For 13 crystals that contain indium the table gives density and mean nearest-neighbour distance. The numbers were calculated with PBEsol, run in VASP. The mean atomic mass column comes from the formula alone, not from the calculations.

| crystal | structure | density (g/cm³) | mean nearest-neighbour distance (Å) | mean atomic mass (u) |
|---|---|---|---|---|
| In4Sb3As | P-43m | 5.66 | 2.7310 | 112.44 |
| In5Ag7 | Imm2 | 9.65 | 2.8861 | 110.77 |
| Ga2In4Sb5N | P3m1 | 5.79 | 2.5666 | 101.79 |
| GaIn2 | Fmmm | 7.20 | 3.0240 | 99.79 |
| InSn2SbSe5 | Cm | 5.96 | 2.7509 | 96.54 |
| Ga2In2SbAs2P | Pm | 5.35 | 2.4839 | 83.96 |
| Eu2Al3In | R-3m | 6.24 | 3.0163 | 83.28 |
| GaInHgS4 | P2 | 5.13 | 2.3782 | 73.34 |
| InCuO | Aem2 | 6.46 | 1.9909 | 64.79 |
| ScAlIn4N6 | Pm | 7.28 | 2.2102 | 51.27 |
| Al2In2AsN3 | Cm | 5.44 | 2.0274 | 50.07 |
| ScGa2InN4 | P3m1 | 5.63 | 1.9991 | 44.41 |
| Al3Ga2In3N8 | Pm | 5.65 | 1.9409 | 42.31 |

Crystals with a higher mean atomic mass tend to have a larger mean nearest-neighbour distance as well, though not in every case. The trend fails for Ga2In4Sb5N and Eu2Al3In. Ga2In4Sb5N leads in mean atomic mass, 101.79 u to 83.28 u, and yet its mean nearest-neighbour distance of 2.5666 Å is smaller than the 3.0163 Å of Eu2Al3In. With mean atomic mass values of 83.96 u and 83.28 u, Ga2In2SbAs2P and Eu2Al3In are close. Their mean nearest-neighbour distances, 2.4839 Å and 3.0163 Å, are far apart.